This table summarises the band gaps of 6 crystals that contain thallium. The values are not measured but were calculated with r2SCAN+SOC in the unnamed code. Unlike the other quantities, the mean atomic mass is not calculated but derived from the chemical formula.

```
crystal         structure  mean atomic mass (u)  band gap (eV)
TlI             CsCl type                165.64           1.08
Tl4HgI6            P4/mnc                161.77           1.49
TlF                  Pbcm                111.69           3.18
Tl3AsS4              Pnma                102.04           1.69
TlAsS2             P2_1/c                 85.86           1.70
TlCdF3   cubic perovskite                 74.76           4.10
```

Of the crystals listed, TlCdF3 has the largest band gap, at 4.10 eV, and TlI the smallest band gap, at 1.08 eV. A higher mean atomic mass is, for the most part, accompanied by a smaller band gap. One departure concerns TlF and Tl3AsS4. With a mean atomic mass of 111.69 u, TlF exceeds Tl3AsS4 (102.04 u), while its band gap, at 3.18 eV, is larger than that of Tl3AsS4, at 1.69 eV.